# Table of computed ionisation energy, minimum direct gap and electron affinity for films that contain phosphorus

For 7 films that contain phosphorus, the ionisation energy, minimum direct gap and electron affinity given here were obtained from calculations with optB88-vdW, performed in SIESTA 5.4.2. The calculations rest on crystal structures obtained beforehand by relaxation with PBEsol.

| crystal | crystal structure | film | ionisation energy (eV) | minimum direct gap (eV) | electron affinity (eV) |
|---|---|---|---|---|---|
| GaIn4P5(100) | Imm2 | 4.1 Å | 5.39 | 1.8 | 3.620 |
| GaBP2(11-20) | P3m1 | 3.5 Å | 5.54 | 1.3 | 4.282 |
| GaIn2P3(11-20) | P3m1 | 6.1 Å | 5.29 | 0.8 | 4.704 |
| AlGa2In2P5(010) | Imm2 | 6.0 Å | 5.27 | 0.7 | 4.990 |
| MgZnPI(11-20) | P3m1 | 6.4 Å | 5.25 | 1.8 | 3.503 |
| Ga2InP3(010) | Imm2 | 17.7 Å | 5.27 | 1.5 | 4.393 |
| GaP(11-20) | wurtzite | 15.3 Å | 5.34 | 1.7 | 3.955 |

- Taken as a group, the 4 crystals that contain indium reach a mean minimum direct gap of 1.2 eV. The mean for the rest of the table is 1.6 eV.
- The table shows a tendency for the electron affinity to decrease as the minimum direct gap increases, such that crystals with a larger minimum direct gap mostly have a smaller electron affinity.
- One deviation concerns Ga2InP3(010) and GaBP2(11-20). The minimum direct gap is larger for Ga2InP3(010), at 1.5 eV against 1.3 eV, but the electron affinity of Ga2InP3(010), 4.393 eV, is larger than that of GaBP2(11-20), 4.282 eV.